Tblite calculations with GFN1-xTB provided the change in volume per atom and maximum gap near the Fermi level of the 6 point defects in crystals that contain tungsten in the table.

| crystal | crystal structure | defect | change in volume (%) | max. gap near the Fermi level (eV) |
|---|---|---|---|---|
| WMoSe2S2 | P-6m2 | As-doped, cell of 24 atoms | −2.84 | 0.3 |
| W4SeS7 | Cm | 14.3% P | −2.85 | 0.5 |
| WMoSe4 | Pmma | P-doped, cell of 24 atoms | −1.59 | 0.6 |
| W4Se5S3 | Cm | As-doped, cell of 24 atoms | −2.81 | 0.7 |
| WMoSeS3 | P3m1 | As-doped, cell of 24 atoms | −1.84 | 0.9 |
| W2MoS6 | Cm | Ta-doped, cell of 36 atoms | −0.97 | 1.6 |

The maximum gap near the Fermi level is largest for Ta-doped W2MoS6, at 1.6 eV, and smallest for As-doped WMoSe2S2, at 0.3 eV. A larger change in volume per atom tends to accompany a larger maximum gap near the Fermi level, though not in every case. As-doped WMoSe2S2 departs from this tendency: its change in volume per atom is larger than that of W4SeS7 with 14.3% P (−2.84 % against −2.85 %), yet its maximum gap near the Fermi level is smaller (0.3 eV against 0.5 eV).